I computed ionisation energy, surface energy and electron affinity for 8 films that contain selenium with PBE, using Quantum ESPRESSO 7.5. The results are in the table.

| crystal | crystal structure | film | ionisation energy (eV) | surface energy (J/m²) | electron affinity (eV) |
|---|---|---|---|---|---|
| Y2SeO2(11-20) | P-3m1 | 7.7 Å | 4.396 | 0.968 | 2.265 |
| Na2Se(110) | antifluorite | 14.5 Å | 4.601 | 0.333 | 2.671 |
| Zn3Cd2SeS4(11-20) | R3m | 4.0 Å | 6.074 | 0.243 | 3.657 |
| Zn3TeSeS(11-20) | P3m1 | 8.2 Å | 5.541 | 0.214 | 3.767 |
| SnPb2Se2S(11-20) | P3m1 | 8.6 Å | 4.477 | 0.204 | 3.464 |
| ZnHg2SeS2(11-20) | P3m1 | 6.2 Å | 5.715 | 0.172 | 4.562 |
| HgSe(110) | zinc blende | 4.4 Å | 5.389 | 0.087 | 4.301 |
| Hg2TeSe(11-20) | P3m1 | 4.6 Å | 5.336 | 0.045 | 3.900 |

Of all entries, Y2SeO2(11-20) has the highest surface energy (0.968 J/m²) and Hg2TeSe(11-20) the lowest (0.045 J/m²). Crystals with a larger electron affinity mostly have a lower surface energy. One exception: ZnHg2SeS2(11-20) has a larger electron affinity than Hg2TeSe(11-20), 4.562 eV against 3.900 eV, but its surface energy is higher, 0.172 J/m² against 0.045 J/m².